Computed ionisation energy, band gap and electron affinity of films that contain scandium

For 14 films that contain scandium, the ionisation energy, band gap and electron affinity were calculated with PBE in CP2K. The results are given below. The calculations use geometries relaxed earlier with PBEsol.

```
crystal                crystal structure                    film  ionisation energy (eV)  band gap (eV)  electron affinity (eV)
ScAlIn2N4(110)                         –  9 Å, Al at the surface                   4.333           0.21                    4.12
ScTaO4(100)                         Cmmm                  10.0 Å                   6.282           0.22                    6.06
ScInN2(11-20)                       R-3m                   6.5 Å                   4.318           0.45                    3.87
Sc5Al5In10Sb4N16(010)                  –  8 Å, Sb at the surface                   5.337           0.94                    4.40
ScGe2SbTe5(010)                       Cm                   5.9 Å                   4.682           0.99                    3.69
Sc3InN4(11-20)                      R-3m                   6.4 Å                   3.982           1.00                    2.98
Sc3AlN4(11-20)                      R-3m                   6.2 Å                   3.648           1.10                    2.55
Sc2TeSeO(11-20)                      R3m                   5.5 Å                   5.030           1.36                    3.67
ScInSe3(11-20)                  P6_3/mmc                   4.3 Å                   5.679           1.48                    4.20
ScAlGaN3(11-20)                     P3m1                   8.1 Å                   4.527           1.84                    2.69
Sc2O3(0001)                         R-3c                   4.7 Å                   3.878           2.53                    1.35
ScNbO4(100)                       Pmn2_1                   8.5 Å                   5.771           2.56                    3.21
CaSc2ZrO6(010)                    P2_1/c                   5.1 Å                   5.164           3.45                    1.72
ScAlO3(100)                         C2/m                  18.5 Å                   6.491           4.17                    2.32
```

The electron affinity mostly decreases as the band gap increases, with some exceptions. One exception is ScInSe3(11-20) compared with ScGe2SbTe5(010). Its band gap of 1.48 eV exceeds the 0.99 eV of ScGe2SbTe5(010), while its electron affinity of 4.20 eV is larger than the 3.69 eV of ScGe2SbTe5(010). ScNbO4(100) and Sc3AlN4(11-20) also run against the tendency. The band gap of ScNbO4(100) is larger, at 2.56 eV compared with 1.10 eV, but its electron affinity, 3.21 eV, is larger than that of Sc3AlN4(11-20) (2.55 eV). At 4.17 eV, the band gap of ScAlO3(100) is the largest in the set. The band gap of ScAlIn2N4(110), 0.21 eV, is the smallest. A mean band gap of 2.38 eV is found for the 6 crystals that contain oxygen. The other crystals average 1.00 eV.